Here are the calculated gap between filled and empty levels, distance to the site's neighbours and change in volume per atom of 15 point defects in crystals that contain aluminium. Method: HSE06, run in the unnamed plane-wave code.

<table>
<tr><th>crystal</th><th>crystal structure</th><th>defect</th><th>gap between filled and empty levels (eV)</th><th>mean distance to neighbours (Å)</th><th>change in volume (%)</th></tr>
<tr><td>AlAs</td><td>zinc blende</td><td>12.5% Bi</td><td>1.33</td><td>2.624</td><td>4.378</td></tr>
<tr><td>SrAl4O7</td><td>C2/c</td><td>S-doped, cell of 24 atoms</td><td>5.21</td><td>2.261</td><td>3.968</td></tr>
<tr><td>Al3InBAs5</td><td>R3m</td><td>Ga-doped, cell of 40 atoms</td><td>0.50</td><td>2.419</td><td>-1.177</td></tr>
<tr><td>Al4C3</td><td>R-3m</td><td>Sb-doped, cell of 63 atoms</td><td>0.00</td><td>2.441</td><td>3.917</td></tr>
<tr><td>AlWO4</td><td>C2/m</td><td>Br-doped, cell of 36 atoms</td><td>1.05</td><td>2.367</td><td>6.082</td></tr>
<tr><td>Al2O3</td><td>Pbcn</td><td>Sn-doped, cell of 40 atoms</td><td>1.08</td><td>2.160</td><td>3.521</td></tr>
<tr><td>AlGaCu2S4</td><td>I-42m</td><td>6.25% Zn</td><td>0.00</td><td>2.344</td><td>1.019</td></tr>
<tr><td>BaLaAlS4</td><td>P2_1/m</td><td>Sc-doped, cell of 28 atoms</td><td>2.71</td><td>2.687</td><td>-1.519</td></tr>
<tr><td>Al2Ru</td><td>Fddd</td><td>Pb-doped, cell of 48 atoms</td><td>0.00</td><td>2.747</td><td>1.721</td></tr>
<tr><td>MgAl2O4</td><td>Cmcm</td><td>2.5% S</td><td>6.21</td><td>2.200</td><td>2.786</td></tr>
<tr><td>Al4Bi2O9</td><td>Pbam</td><td>Ti-doped, cell of 30 atoms</td><td>2.55</td><td>1.972</td><td>-0.860</td></tr>
<tr><td>BaAl2Se2S2</td><td>Cccm</td><td>25% As</td><td>1.03</td><td>2.461</td><td>0.528</td></tr>
<tr><td>Al4In3As7</td><td>R3m</td><td>P-doped, cell of 42 atoms</td><td>1.48</td><td>2.433</td><td>-0.524</td></tr>
<tr><td>AlAgS2</td><td>P3m1</td><td>5.56% Se</td><td>2.74</td><td>2.487</td><td>0.929</td></tr>
<tr><td>AlAgO2</td><td>P6_3/mmc</td><td>Co-doped, cell of 32 atoms</td><td>2.79</td><td>1.924</td><td>-0.222</td></tr>
</table>

In change in volume per atom, Sc-doped BaLaAlS4 sits at the bottom with -1.519 %. Br-doped AlWO4 sits at the top with 6.082 %. Knowing the gap between filled and empty levels of a crystal here does not tell much about its change in volume per atom. The gap between filled and empty levels of Br-doped AlWO4 is 1.05 eV, close to the 1.03 eV of BaAl2Se2S2 with 25% As. Yet the change in volume per atom is 6.082 % for Br-doped AlWO4 and 0.528 % for BaAl2Se2S2 with 25% As.